For 8 crystals of the Cu3Au type, volume per atom, density, density of states near the Fermi level and Fermi velocity were computed with VASP at the HSE06 level and are collected below.

| crystal | volume per atom (Å³) | density (g/cm³) | DOS within 0.2 eV of the Fermi level (states/eV per atom) | mean Fermi velocity (×10⁵ m/s) |
|---|---|---|---|---|
| CdAg3 | 18.41 | 9.83 | 0.2 | 16.174 |
| ZnAg3 | 16.94 | 9.53 | 0.2 | 15.081 |
| TiAl3 | 15.46 | 3.46 | 0.5 | 6.402 |
| Ni3Sn | 12.50 | 9.79 | 0.4 | 3.501 |
| Ag3Hg | 18.64 | 11.68 | 0.2 | 15.340 |
| AlPd3 | 14.55 | 9.88 | 0.4 | 5.783 |
| AlPt3 | 14.60 | 17.41 | 0.5 | 5.258 |
| InAg3 | 18.66 | 9.75 | 0.3 | 14.528 |

Among all entries, InAg3 has the largest volume per atom at 18.66 Å³, while Ni3Sn has the smallest at 12.50 Å³. Crystals with a higher Fermi velocity tend to have a larger volume per atom as well.

An exception is CdAg3, whose Fermi velocity of 16.174 ×10⁵ m/s exceeds that of InAg3 (14.528 ×10⁵ m/s), yet whose volume per atom (18.41 Å³) is smaller than that of InAg3 (18.66 Å³). The 4 crystals that contain silver have a mean volume per atom of 18.16 Å³, the others 14.28 Å³.